### Calculated density of states near the Fermi level, basal-plane Drude plasma energy and basal-plane product of resistivity and mean free path for crystals of four elements

For 9 crystals of four elements the density of states near the Fermi level, basal-plane Drude plasma energy and basal-plane product of resistivity and mean free path were computed with r2SCAN, using the unnamed plane-wave code, and the results are listed below.

\begin{tabular}{lrrrr}
\hline
crystal & structure & DOS within 0.2 eV of the Fermi level (states/eV per atom) & basal-plane Drude plasma energy (eV) & basal-plane product of resistivity and mean free path (×10⁻¹⁶ Ω m²) \\
\hline
Hf2VCN2 & P3m1 & 0.364 & 4.697 & 10.1 \\
HfTaNb2C2 & P3m1 & 0.575 & 3.364 & 14.7 \\
CuPtIrRu & P4mm & 0.672 & 6.299 & 6.9 \\
HfTaVN3 & P-6 & 0.316 & 2.890 & 25.7 \\
TiTaAlRh & P4mm & 0.624 & 3.770 & 12.5 \\
TaAlCoIr & P4mm & 0.564 & 5.509 & 9.0 \\
ZrMo2CN2 & P3m1 & 0.480 & 5.650 & 7.7 \\
HfWMoC2 & R3m & 0.635 & 4.901 & 9.1 \\
WMoSiC & P3m1 & 0.313 & 3.389 & 20.8 \\
\hline
\end{tabular}

The basal-plane Drude plasma energy and the basal-plane product of resistivity and mean free path broadly run in opposite directions here. A higher basal-plane Drude plasma energy usually means a smaller basal-plane product of resistivity and mean free path, though not in every case. The trend does not hold everywhere. WMoSiC has a higher basal-plane Drude plasma energy than HfTaNb2C2 (3.389 eV vs. 3.364 eV), and still its basal-plane product of resistivity and mean free path (20.8 ×10⁻¹⁶ Ω m²) is larger than that of HfTaNb2C2 (14.7 ×10⁻¹⁶ Ω m²). The basal-plane product of resistivity and mean free path is largest for HfTaVN3, with 25.7 ×10⁻¹⁶ Ω m², and smallest for CuPtIrRu, with 6.9 ×10⁻¹⁶ Ω m². These calculations do not show which of the crystals can be made in practice, and some are known only on paper.